# Volume per atom and density of crystals that contain gallium

The table lists volume per atom and density for 9 crystals that contain gallium, calculated with PBE in the unnamed code. Unlike the other columns, the mean atomic mass comes from the formula and was not calculated.

```
crystal      structure  volume per atom (Å³)  mean atomic mass (u)  density (g/cm³)
GaAs2            P-6m2                 22.81                    73            5.329
Ga2C            I4/mmm                 13.65                    50            6.142
GaS3          P6_3/mmc                 18.74                    41            3.675
Ga4SbAs3          P3m1                 25.25                    78            5.142
GaH3          P6_3/mcm                 11.93                    18            2.532
Na2GaOsC6N6      Fm-3m                 17.91                    29            2.677
Al2Ga           P6/mmm                 18.31                    41            3.739
Ga2S              R-3m                 20.27                    57            4.683
GaIn2P3             P1                 24.51                    65            4.430
```

The volume per atom ranges from 11.93 Å³ for GaH3 up to 25.25 Å³ for Ga4SbAs3. In most pairs, the crystal with the higher mean atomic mass also has the larger volume per atom. Compare Ga2C with GaS3. With 50 u, Ga2C has a higher mean atomic mass than GaS3 (41 u), and still its volume per atom of 13.65 Å³ is smaller than that of GaS3, which is 18.74 Å³.